**Calculated transverse speed of sound, longitudinal speed of sound and elastic constant C44 of crystals of three elements**

Calculated transverse speed of sound, longitudinal speed of sound and elastic constant C44 are given for 7 crystals of three elements. The calculations used SevenNet-l3i5 and were run in SevenNet.

```
crystal          structure  transverse speed of sound (km/s)  longitudinal speed of sound (km/s)  C44 (GPa)
ZrHfN2               P-6m2                               3.6                                 6.6      118.6
AlGaO3    cubic perovskite                               3.1                                 7.1       44.0
In3Sb2As              P3m1                               1.6                                 3.3       12.7
Li8GeO6                R-3                               4.4                                 7.6       71.5
ZrMoSe8               P422                               1.7                                 3.1       15.5
AlGa2N3              I-4m2                               4.4                                 7.8      143.6
HfWN2                P-6m2                               2.7                                 6.0       98.7
```

The transverse speed of sound and the elastic constant C44 broadly rise together: a higher transverse speed of sound usually comes with a higher elastic constant C44. The tendency does not hold for Li8GeO6 compared with ZrHfN2. With a higher transverse speed of sound (4.4 km/s, against 3.6 km/s for ZrHfN2), Li8GeO6 has a lower elastic constant C44, 71.5 GPa against 118.6 GPa. Of the crystals listed, AlGa2N3 has the highest elastic constant C44, at 143.6 GPa, and In3Sb2As the lowest, at 12.7 GPa.